Density of states near the Fermi level and maximum shift of a host atom for a set of mercury vacancies in crystals that contain mercury

The table below lists the density of states near the Fermi level and maximum shift of a host atom of 9 mercury vacancies in crystals that contain mercury. All values were calculated with r2SCAN in VASP.

| crystal | crystal structure | defect | DOS within 0.4 eV of the Fermi level (states/eV per atom) | max. shift of a host atom (Å) |
|---|---|---|---|---|
| BaHg | CsCl type | Hg vacancy, cell of 31 atoms | 0.798 | 0.036 |
| LiHg | CsCl type | Hg vacancy, cell of 31 atoms | 0.307 | 0.066 |
| YHg | CsCl type | Hg vacancy, cell of 31 atoms | 0.814 | 0.073 |
| KHg2 | Imma | Hg vacancy, cell of 23 atoms | 0.442 | 0.079 |
| Na2Li4HgPb | P4/mmm | Hg vacancy, cell of 31 atoms | 0.372 | 0.108 |
| Mg5Hg3 | P6_3/mcm | Hg vacancy, cell of 31 atoms | 0.300 | 0.133 |
| HgPd | P4/mmm | Hg vacancy, cell of 31 atoms | 0.261 | 0.164 |
| MgHg2N2 | P-3m1 | Hg vacancy, cell of 34 atoms | 0.435 | 0.187 |
| Ba2CuHgO4 | P4/mmm | Hg vacancy, cell of 31 atoms | 0.245 | 0.646 |

The table shows a tendency for the maximum shift of a host atom to decrease as the density of states near the Fermi level increases. The Hg vacancy in KHg2 and the Hg vacancy in LiHg run against this tendency. The Hg vacancy in KHg2 has the higher density of states near the Fermi level (0.442 states/eV per atom against 0.307 states/eV per atom), yet its maximum shift of a host atom is larger (0.079 Å against 0.066 Å). The density of states near the Fermi level ranges from 0.245 states/eV per atom for the Hg vacancy in Ba2CuHgO4 to 0.814 states/eV per atom for the Hg vacancy in YHg.